Films with (100) faces that contain oxygen: surface energy and minimum direct gap

Here are the calculated surface energy and minimum direct gap of 10 films with (100) faces that contain oxygen. Method: r2SCAN, run in the unnamed plane-wave code.

| crystal | crystal structure | film | surface energy (J/m²) | minimum direct gap (eV) |
|---|---|---|---|---|
| Sr2ZnCu2S2O2(100) | I4/mmm | 4.0 Å | 0.8 | 0.376 |
| Al2In2S5O(100) | C2 | 13.6 Å | 0.5 | 1.360 |
| LaAgSO(100) | P4/nmm | 8.2 Å | 0.9 | 1.580 |
| HfGeO4(100) | Cmmm | 16.5 Å | 1.1 | 1.645 |
| Lu2Si3N4O3(100) | P-42_1m | 7.6 Å | 2.7 | 1.673 |
| Li3SbO4(100) | I4/mmm | 6.2 Å | 0.8 | 2.149 |
| TaVO5(100) | Pmn2_1 | 3.8 Å | 0.6 | 2.625 |
| SrCaTi2O6(100) | I-42m | 8.1 Å | 1.2 | 2.855 |
| SiGeN2O(100) | P2_1 | 14.3 Å | 1.8 | 3.732 |
| Li2GeO3(100) | Cmc2_1 | 9.7 Å | 0.7 | 4.542 |

We see no clear link between the surface energy and the minimum direct gap here. For the 3 crystals that contain sulfur, the minimum direct gap averages 1.105 eV. The remaining crystals average 2.746 eV. Li2GeO3(100) has the largest minimum direct gap, at 4.542 eV. Sr2ZnCu2S2O2(100) has the smallest minimum direct gap, at 0.376 eV.